Crystals that contain ruthenium and their density and volume per atom

Below are density and volume per atom of 20 crystals that contain ruthenium, calculated with SevenNet-l3i5 using SevenNet. The mean atomic mass follows directly from each formula and is not a result of the calculations. Some of these crystals exist only on paper, and calculations like these cannot show which ones can be made.

\begin{tabular}{lrrrr}
\hline
crystal & structure & mean atomic mass (u) & density (g/cm³) & volume per atom (Å³) \\
\hline
ZrRuN2 & R-3m & 55.08 & 8.116 & 11.27 \\
ZnCoRuSi & F-43m & 63.37 & 8.531 & 12.33 \\
Sr2TiRuO6 & P4/mbm & 42.02 & 5.654 & 12.34 \\
VRuBi2O6 & P4/mmm & 66.60 & 8.929 & 12.38 \\
La2TiRuO6 & P4/mmm & 52.28 & 6.920 & 12.54 \\
Ca2RuO4 & I4/mmm & 35.03 & 4.498 & 12.93 \\
Al3NiRu2 & Cmmm & 56.96 & 7.160 & 13.21 \\
Sr3TiRuO7 & I4mm & 43.65 & 5.423 & 13.37 \\
HfRuPb2O6 & Fm-3m & 79.00 & 9.771 & 13.43 \\
Al2RhRu & P2/m & 64.49 & 7.942 & 13.48 \\
Ru2P & Pnma & 77.70 & 9.564 & 13.49 \\
CoRu5 & P-3m1 & 94.05 & 11.544 & 13.53 \\
HfRuPb2O6 & P4/mmm & 79.00 & 9.682 & 13.55 \\
CoNi2RuSi8 & P2/m & 41.84 & 5.119 & 13.57 \\
Ru3Mo & P6\_3/mmc & 99.79 & 11.531 & 14.37 \\
CoNiRuGe6 & P3m1 & 72.72 & 7.695 & 15.69 \\
CuRu2 & P4/mmm & 88.56 & 9.045 & 16.26 \\
GdPdRuSi2 & I-4m2 & 84.18 & 8.196 & 17.06 \\
Sr2RuS2O2 & Imm2 & 53.20 & 4.787 & 18.46 \\
RuSn2 & rutile & 112.83 & 7.761 & 24.14 \\
\hline
\end{tabular}

Of all entries, CoRu5 has the highest density (11.544 g/cm³) and Ca2RuO4 the lowest (4.498 g/cm³). On the whole, mean atomic mass follows density: where the density is higher, the mean atomic mass tends to be higher. The trend does not hold for Ru2P and RuSn2. Although the density of Ru2P is higher (9.564 g/cm³ versus 7.761 g/cm³), its mean atomic mass is lower (77.70 u versus 112.83 u). More space per atom accounts for the difference. With 24.14 Å³ per atom against 13.49 Å³ for Ru2P, RuSn2 ends up less dense, although its atoms are heavier.